### Calculated mean nearest-neighbour distance, density of states near the Fermi level, surface energy and work function of films with (001) faces that contain nitrogen

For 7 films with (001) faces that contain nitrogen, this entry gives mean nearest-neighbour distance, density of states near the Fermi level, surface energy and work function as obtained from PBEsol calculations in Quantum ESPRESSO.

| crystal | crystal structure | film | mean nearest-neighbour distance (Å) | DOS within 0.2 eV of the Fermi level (states/eV per atom) | surface energy (J/m²) | work function (eV) |
|---|---|---|---|---|---|---|
| ScN(001) | rock salt | 11.2 Å | 2.18 | 0.015 | 1.35 | 3.585 |
| Ti3CN2(001) | I4/mmm | 6.4 Å | 2.07 | 0.328 | 1.39 | 2.969 |
| ZrN(001) | rock salt | 11.4 Å | 2.23 | 0.340 | 1.61 | 2.384 |
| HfTi2N3(001) | Immm | 13.7 Å | 2.10 | 0.364 | 2.95 | 3.324 |
| TiN(001) | rock salt | 14.7 Å | 2.07 | 0.446 | 1.54 | 2.925 |
| Ti2N(001) | I4_1/amd | 8.8 Å | 2.04 | 0.564 | 2.16 | 3.618 |
| Ti4VCN4(001) | Immm | 7.4 Å | 2.02 | 0.589 | 3.11 | 3.327 |

Ti4VCN4(001) shows the highest surface energy in the table (3.11 J/m²), while ScN(001) shows the lowest (1.35 J/m²). A higher surface energy goes, on the whole, with a higher density of states near the Fermi level. Against the trend, ZrN(001) combines a higher surface energy than TiN(001) (1.61 J/m² versus 1.54 J/m²) with a lower density of states near the Fermi level (0.340 states/eV per atom versus 0.446 states/eV per atom).